# Electron–phonon coupling constant, mean nearest-neighbour distance and basal-plane phonon-limited resistivity at 300 K of crystals of space group P-62m

The following table gathers 13 crystals of space group P-62m. For each of them, the electron–phonon coupling constant, mean nearest-neighbour distance and basal-plane phonon-limited resistivity at 300 K were obtained by calculation with PBEsol in the unnamed plane-wave code.

```
crystal      electron–phonon coupling λ  mean nearest-neighbour distance (Å)  basal-plane phonon-limited resistivity at 300 K (μΩ cm)
VN                                0.201                                1.914                                                       17
Ta2NbN3                           0.129                                2.083                                                       13
Ni2Si                             0.198                                2.317                                                       15
Ni2Ge                             0.207                                2.365                                                       16
TiCoSi                            0.421                                2.390                                                      155
Cu2Ge                             0.437                                2.491                                                       16
CoRu2                             0.568                                2.555                                                       31
NiRu2                             0.492                                2.566                                                       27
Zr3Al3Cu2Rh                       0.423                                2.590                                                       75
Al2Pd                             0.634                                2.597                                                       22
Zr3Al3Cu2Pd                       0.288                                2.598                                                       66
Pt5Mo                             0.549                                2.744                                                       36
AlAu5                             0.454                                2.822                                                       12
```

Of all the crystals in the table, AlAu5 has the largest mean nearest-neighbour distance, 2.822 Å, and VN the smallest, 1.914 Å. The mean nearest-neighbour distance tends to follow the electron–phonon coupling constant. Crystals whose electron–phonon coupling constant is larger mostly show a larger mean nearest-neighbour distance, though not in every case. Compare CoRu2 with Zr3Al3Cu2Pd. The electron–phonon coupling constant is 0.568 for CoRu2 and 0.288 for Zr3Al3Cu2Pd, so that of CoRu2 is larger. Even so, the mean nearest-neighbour distance of CoRu2, 2.555 Å, is smaller than that of Zr3Al3Cu2Pd, 2.598 Å. Another departure concerns Al2Pd and AlAu5. Although Al2Pd has the larger electron–phonon coupling constant of the two, 0.634 as opposed to 0.454, it shows the smaller mean nearest-neighbour distance: 2.597 Å against 2.822 Å for AlAu5. The electron–phonon coupling constant of VN (0.201) is close to that of Ni2Si (0.198). Their mean nearest-neighbour distance, however, differs clearly, 1.914 Å against 2.317 Å.